We report calculated maximum atomic spin moment and Fermi velocity for 8 crystals with the Heusler structure that contain mercury. Calculations used PBEsol in FLEUR MaX-R8.1. Geometries were taken from a preceding PBE relaxation. Unlike the other columns, the mean atomic mass follows from the chemical formula rather than from calculation.

```
crystal  max. spin moment of an atom (μB)  mean atomic mass (u)  mean Fermi velocity (×10⁵ m/s)
LiErHg2                               2.4                   144                           1.012
LiSmHg2                               5.7                   140                           1.446
LiNdHg2                               3.4                   138                           1.741
Eu2AlHg                               6.7                   133                           2.452
Eu2InHg                               6.8                   155                           2.600
Eu2CdHg                               6.8                   154                           2.903
Eu2HgBi                               6.9                   178                           3.438
LiGdHg2                               7.0                   141                           5.256
```

The maximum atomic spin moment of LiGdHg2, 7.0 μB, is the maximum of the set. The minimum, 2.4 μB, belongs to LiErHg2. The data show a general trend of Fermi velocity rising with maximum atomic spin moment. LiSmHg2 deviates from this trend: its maximum atomic spin moment (5.7 μB) exceeds that of LiNdHg2 (3.4 μB), yet its Fermi velocity (1.446 ×10⁵ m/s) is lower than that of LiNdHg2 (1.741 ×10⁵ m/s).